# Computed minimum direct gap and effective hole mass for a set of crystals that contain aluminium

The following table reports calculated minimum direct gap and effective hole mass for 9 crystals that contain aluminium, obtained with SCAN in VASP. Prior to these calculations, the crystal structures were relaxed with PBE. Unlike the other columns, the mean atomic mass does not result from the calculations and is obtained from the formula alone. Calculations of this kind do not show whether all of these crystals can be made, and some of them exist only on paper.

| crystal | structure | minimum direct gap (eV) | hole mass (mₑ) | mean atomic mass (u) |
|---|---|---|---|---|
| LuAl2BiO6 | R3 | 3.3 | 1.63 | 53 |
| AlFe2BiO6 | R3 | 1.4 | 1.35 | 44 |
| HfAl2PbO6 | Imm2 | 3.8 | 1.30 | 54 |
| Al2SbAs | R3m | 0.7 | 0.21 | 63 |
| Li2AlAgN2 | Pmn2_1 | 0.7 | 1.77 | 29 |
| AlInN2O8 | C2 | 3.9 | 3.44 | 25 |
| BaTiAl2O6 | P4/mmm | 1.0 | 1.91 | 34 |
| LaAl2BiO6 | P-3m1 | 2.8 | 1.97 | 50 |
| Al5Sb4P | R3m | 0.5 | 0.21 | 65 |

In general, the mean atomic mass decreases as the effective hole mass increases, so that a larger effective hole mass mostly goes with a lower mean atomic mass. Comparing LaAl2BiO6 and Li2AlAgN2 shows a deviation from this behaviour, since LaAl2BiO6 combines a larger effective hole mass (1.97 mₑ against 1.77 mₑ) with a mean atomic mass that is higher (50 u against 29 u). For the 6 crystals that contain oxygen, we obtain a mean effective hole mass of 1.93 mₑ, while the rest average 0.73 mₑ.